Calculated density and volume per atom of crystals of two elements

The density and volume per atom given here for 8 crystals of two elements are calculated values (MACE-MPA-0, MACE). The mean atomic mass is not a calculated result but follows directly from the chemical formula.

| crystal | density (g/cm³) | mean atomic mass (u) | volume per atom (Å³) |
|---|---|---|---|
| TiMo7 (C2/m) | 9.47 | 89.9 | 15.77 |
| CeO2 (rutile) | 5.95 | 57.4 | 16.00 |
| PtRu2 (P-62m) | 15.44 | 132.4 | 14.24 |
| MoSb (NiAs type) | 8.38 | 108.9 | 21.58 |
| CoSb (P6/mmm) | 8.70 | 90.3 | 17.25 |
| IrW (Cmmm) | 20.39 | 188.0 | 15.31 |
| PdSb (P6_3/mmc) | 7.60 | 114.1 | 24.94 |
| SnS2 (Fd-3m) | 4.24 | 60.9 | 23.85 |

- For most pairs of crystals in the table, the one with the larger volume per atom has the lower density.
- One deviation concerns MoSb and CeO2: with 21.58 Å³ against 16.00 Å³, MoSb has the larger volume per atom, yet its density, 8.38 g/cm³, is higher than the 5.95 g/cm³ of CeO2.
- Since density is mean atomic mass over volume per atom, MoSb is denser than CeO2 despite its larger volume per atom: its atoms are heavier on average (108.9 u against 57.4 u).